## Density and band gap of selected crystals that contain bromine

The table below lists density and band gap for 12 crystals that contain bromine, calculated with PBEsol in the unnamed code. Unlike the other columns, mean atomic mass follows from the formula and was not calculated.

| crystal | structure | density (g/cm³) | mean atomic mass (u) | band gap (eV) |
|---|---|---|---|---|
| LaBr3 | ReO3 type | 3.2 | 94.66 | 3.52 |
| LiBr | wurtzite | 2.9 | 43.42 | 4.82 |
| MgBr2 | CdI2 type | 3.7 | 61.37 | 4.26 |
| RbBr | zinc blende | 2.5 | 82.69 | 4.16 |
| SrBr2 | anatase | 3.3 | 82.48 | 4.64 |
| KBr | rock salt | 2.8 | 59.50 | 4.34 |
| RbBr | Cm | 3.9 | 82.69 | 3.98 |
| Cs2BrCl6F | Fm-3m | 3.7 | 57.74 | 0.95 |
| KBr | zinc blende | 2.0 | 59.50 | 4.33 |
| K2SnBr6 | Fm-3m | 3.9 | 75.15 | 1.04 |
| CsSnBr3 | cubic perovskite | 4.3 | 98.27 | 0.22 |
| Cs2IBr | R-3m | 3.9 | 118.16 | 3.92 |

Of all entries, CsSnBr3 has the highest density, at 4.3 g/cm³. KBr (zinc blende) has the lowest, at 2.0 g/cm³. Sorting by band gap roughly reverses the order by density, with a larger band gap usually meaning a lower density. SrBr2 and RbBr (zinc blende) do not fit the tendency. The band gap of SrBr2 is larger (4.64 eV against 4.16 eV), while its density is higher (3.3 g/cm³ against 2.5 g/cm³). The band gap of MgBr2 (4.26 eV) is close to that of KBr (zinc blende) (4.33 eV). Their density values, 3.7 g/cm³ and 2.0 g/cm³, are not. The 3 crystals that contain caesium have a mean density of 4.0 g/cm³, the rest a mean of 3.1 g/cm³.